### Results for single layers: minimum direct gap and mean nearest-neighbour distance

This memo covers 8 single layers. For each one the table gives minimum direct gap and mean nearest-neighbour distance, as calculated with PBE in CP2K.

| crystal | minimum direct gap (eV) | mean nearest-neighbour distance (Å) |
|---|---|---|
| Si4BrN4Cl3 | 2.6 | 2.01 |
| Ti4BrN4Cl3 | 0.6 | 2.17 |
| CdF2 | 3.8 | 2.29 |
| Hf4BrN4Cl3 | 2.3 | 2.29 |
| Zr4BrN4Cl3 | 1.9 | 2.33 |
| GaTlTeSe | 1.0 | 2.71 |
| GeBi2Te2Se2 | 0.9 | 2.93 |
| PbIBr | 3.0 | 3.15 |

There is no obvious pattern connecting minimum direct gap with mean nearest-neighbour distance in the table. The minimum direct gap is largest for CdF2, at 3.8 eV, and smallest for Ti4BrN4Cl3, at 0.6 eV.